**Calculated density, minimum optical phonon frequency and mean nearest-neighbour distance for crystals that contain zirconium**

For 7 crystals that contain zirconium, density, minimum optical phonon frequency and mean nearest-neighbour distance were computed with LDA, using CP2K 2026.2, and are collected below.

```
crystal      structure  density (g/cm³)  min. optical phonon at Γ (cm⁻¹)  mean nearest-neighbour distance (Å)
ZrTiN           Pmn2_1            6.246                            61.42                                 2.11
ZrMoS4            Pmmn            4.725                            20.29                                 2.42
ZrSiGe2           P3m1            4.550                           -28.67                                 2.45
ZrSi3Ge5Pb          P1            6.046                            36.64                                 2.46
ZrSnSe4           P2/m            5.953                            38.15                                 2.67
ZrZn3       Cu3Au type            7.675                           105.65                                 2.80
ZrGeTe          P4/nmm            7.750                            93.47                                 2.82
```

Crystals with a higher density tend to have a higher minimum optical phonon frequency as well, though not in every case. Not every pair follows the tendency. The density of ZrSi3Ge5Pb is higher than that of ZrSnSe4 (6.046 g/cm³ versus 5.953 g/cm³), while its minimum optical phonon frequency of 36.64 cm⁻¹ is lower than the 38.15 cm⁻¹ of ZrSnSe4. Range of minimum optical phonon frequency: from -28.67 cm⁻¹ for ZrSiGe2 up to 105.65 cm⁻¹ for ZrZn3. Usually LDA slightly underestimates volumes compared with measurement, so the densities come out slightly high. In this table, a minus sign on a phonon frequency means that the frequency is imaginary, and with such a mode the structure cannot be stable in its present form.